Values of maximum gap near the Fermi level and defect formation energy for a set of fluorine interstitials in crystals that contain sulfur

Each row of the table is one of 6 fluorine interstitials in crystals that contain sulfur. The maximum gap near the Fermi level and defect formation energy are given for each. The calculations used PBE and were run in GPAW.

```
crystal    crystal structure                                                                      defect  max. gap near the Fermi level (eV)  defect formation energy (eV)
KInS2                   R-3m                                            F interstitial, cell of 29 atoms                               1.895                        -1.139
Mg2TeS                 P-4m2                                            F interstitial, cell of 33 atoms                               1.833                        -3.404
AlGaCu2S4              P-3m1                                            F interstitial, cell of 33 atoms                               0.808                        -1.752
ZnS                   P6_3mc  F interstitial, +2.4% biaxial strain in the (0001) plane, cell of 33 atoms                               1.919                        -0.598
Cd2HgSeS2               P3m1                                            F interstitial, cell of 25 atoms                               0.338                        -1.271
ZnAl2S4               spinel                                            F interstitial, cell of 29 atoms                               2.350                        -0.203
```

Start with the extremes. The F interstitial in ZnAl2S4 has the highest defect formation energy in the table, at -0.203 eV. The F interstitial in Mg2TeS has the lowest, at -3.404 eV. A rough rule holds in this set. A higher defect formation energy tends to come with a larger maximum gap near the Fermi level. Treat it as a tendency only. Here is a case that breaks the rule. The F interstitial in Cd2HgSeS2 has a defect formation energy of -1.271 eV, the F interstitial in Mg2TeS one of -3.404 eV. So the defect formation energy is higher for the F interstitial in Cd2HgSeS2. Its maximum gap near the Fermi level is 0.338 eV, though, and that is smaller than 1.833 eV for the F interstitial in Mg2TeS.

The defects are neutral. Their energies are for atoms exchanged with the pure elements.